Table of band gap and effective electron mass, calculated with PBEsol in SIESTA, covering 8 crystals of space group Pmm2. The crystal structures used here come from relaxations done with PBE. Mean atomic mass comes straight from the formula, not from the calculations. As a rule, PBEsol underestimates band gaps relative to measurement. Caution: some of these crystals exist only on paper, and the calculations cannot tell which of them can be made.

```
crystal      band gap (eV)  mean atomic mass (u)  electron mass (mₑ)
Si3SnO8               2.86                 27.58                0.35
YScAl2N4              0.71                 30.48                0.34
Al3AsP2               1.16                 36.30                0.30
Zn5CdO6               0.44                 44.61                0.09
Ta2O5                 1.80                 63.13                0.55
Hf3SnO8               2.47                 65.18                0.43
SrHf2SnO6             3.08                 65.93                1.31
Cs2Pb2I3Cl3           1.82                116.73                0.25
```

Most crystals with a larger band gap have a larger effective electron mass too, but the trend is not strict. The trend fails for Si3SnO8 and Ta2O5. Although the band gap of Si3SnO8 is larger (2.86 eV, against 1.80 eV), its effective electron mass is smaller, at 0.35 mₑ against 0.55 mₑ. A further case: band gap is 1.82 eV for Cs2Pb2I3Cl3 and 0.71 eV for YScAl2N4, so Cs2Pb2I3Cl3 has the larger band gap. Even so, the effective electron mass of Cs2Pb2I3Cl3 (0.25 mₑ) is smaller than that of YScAl2N4 (0.34 mₑ). Mean band gap: 2.80 eV for the 3 crystals that contain tin, 1.19 eV for the rest. The largest band gap in the table is that of SrHf2SnO6 (3.08 eV), the smallest that of Zn5CdO6 (0.44 eV).